Calculated mean nearest-neighbour distance and density of crystals that contain selenium

For 18 crystals that contain selenium, the mean nearest-neighbour distance and density were calculated with MACE-MPA-0+D3(BJ). The calculations were run in MACE, and the results are collected in the table.

\begin{tabular}{lrr}
\hline
crystal & mean nearest-neighbour distance (Å) & density (g/cm³) \\
\hline
Bi2Se3 (C2/c) & 2.790 & 7.81 \\
Hg7Te5Se2 (Cm) & 2.764 & 7.74 \\
SnSe2 (P6\_3mc) & 2.721 & 5.90 \\
Mg2ZnCdSe4 (C2/m) & 2.699 & 5.55 \\
In4TeSe2S (Pm) & 2.640 & 5.27 \\
HfSe2 (Pca2\_1) & 2.619 & 8.46 \\
Sn4Se3S5 (Cm) & 2.611 & 5.16 \\
Sn2SeS3 (C2/m) & 2.595 & 4.97 \\
Hf4SeS7 (P3m1) & 2.544 & 6.44 \\
LiIn2AgSe4 (I-4) & 2.538 & 5.16 \\
Zn3Cd2HgSe6 (P3m1) & 2.534 & 5.86 \\
ZnCd3TeSe2S (Cm) & 2.507 & 5.40 \\
GaInSeS (Pm) & 2.485 & 4.72 \\
AlSe (C2/m) & 2.450 & 3.43 \\
MoSeS (Cm) & 2.448 & 6.07 \\
Gd2SeO2 (P-3m1) & 2.441 & 7.97 \\
Zn4Se3S (Amm2) & 2.395 & 5.01 \\
ScBiSeO2 (I4mm) & 2.358 & 7.37 \\
\hline
\end{tabular}

The density cannot be told from the mean nearest-neighbour distance here, since no clear relation between the two is found. AlSe and MoSeS have nearly the same mean nearest-neighbour distance (2.450 Å and 2.448 Å) but clearly different density values (3.43 g/cm³ and 6.07 g/cm³). The density of HfSe2, 8.46 g/cm³, is the highest value in the table. At the other end, 3.43 g/cm³ is obtained for AlSe.

Not all of these crystals are necessarily possible to make. Calculations of this kind cannot show this, and some of the crystals exist only on paper.